# Calculated density, mean nearest-neighbour distance and net spin moment per atom of crystals of two elements

Below are density, mean nearest-neighbour distance and net spin moment per atom of 11 crystals of two elements, calculated with PBE using VASP. Since PBE usually gives slightly larger volumes than measured, its densities are slightly too low.

| crystal | structure | density (g/cm³) | mean nearest-neighbour distance (Å) | net moment per atom (μB) |
|---|---|---|---|---|
| CoSe2 | Pnnm | 6.9 | 2.398 | 0.1 |
| GdCl3 | P6_3/m | 4.4 | 2.814 | 1.8 |
| VO | I4/mmm | 5.7 | 2.132 | 0.0 |
| EuGe2 | P6/mmm | 7.0 | 2.801 | 2.3 |
| CoCu | I4_1/amd | 8.9 | 2.514 | 0.8 |
| TaFe | CsCl type | 13.7 | 2.654 | 0.5 |
| VF2 | fluorite | 4.2 | 2.243 | 1.0 |
| Co3Pd2 | I4/mmm | 10.1 | 2.531 | 1.2 |
| Cu3O4 | Fd-3m | 5.8 | 1.962 | 0.3 |
| Ni2Ru | antifluorite | 8.1 | 2.436 | 1.1 |
| Co3Mo | P-6m2 | 9.3 | 2.502 | 1.0 |

As a rule, the entries with a larger mean nearest-neighbour distance are also those with a larger net spin moment per atom. Compare TaFe with Ni2Ru. TaFe has the larger mean nearest-neighbour distance, 2.654 Å against 2.436 Å, and still its net spin moment per atom of 0.5 μB is smaller than the 1.1 μB of Ni2Ru. Of all entries, EuGe2 has the largest net spin moment per atom (2.3 μB) and VO the smallest (0.0 μB).